## Minimum direct gap and effective hole mass of crystals that contain silicon

Below are 14 crystals that contain silicon. For each one the minimum direct gap and effective hole mass were calculated with GLLB-SC, using GPAW. Before these calculations, the structures had been relaxed with PBEsol.

```
crystal            minimum direct gap (eV)  hole mass (mₑ)
Hf3Si3N8 (R3)                          4.9            1.84
Mg2SiGeN4 (P2_1)                       5.8            1.93
Si5Sn (Imm2)                           0.9            0.21
Si9Ge (I-4)                            1.7            0.23
Si3Ge (Cm)                             1.1            0.20
TiSi2C3 (I-4m2)                        1.8            0.75
SiGeO4 (Cmmm)                          5.4            1.38
ZrSiO4 (I4_1/amd)                      8.5            1.96
Si8GeSnC10 (Pm)                        2.1            0.66
Si3Ge5Sn2 (C2)                         1.2            0.11
CaAlSiH (P3m1)                         1.8            0.38
Si2Ge3Sn (C222)                        0.7            0.11
Tl2SiF6 (Fm-3m)                        8.1            1.54
ZnSiAs2 (I-42d)                        1.9            0.21
```

Of all the crystals, ZrSiO4 has the largest minimum direct gap. It is 8.5 eV. At the other end stands Si2Ge3Sn, with 0.7 eV. Sort the crystals by minimum direct gap. The effective hole mass then mostly grows as well. So a larger minimum direct gap tends to mean a larger effective hole mass. Not every pair follows the trend. Take Si3Ge5Sn2 and Si5Sn, with a minimum direct gap of 1.2 eV and 0.9 eV. The effective hole mass values are 0.11 mₑ and 0.21 mₑ. So the effective hole mass of Si3Ge5Sn2 is smaller, against the trend.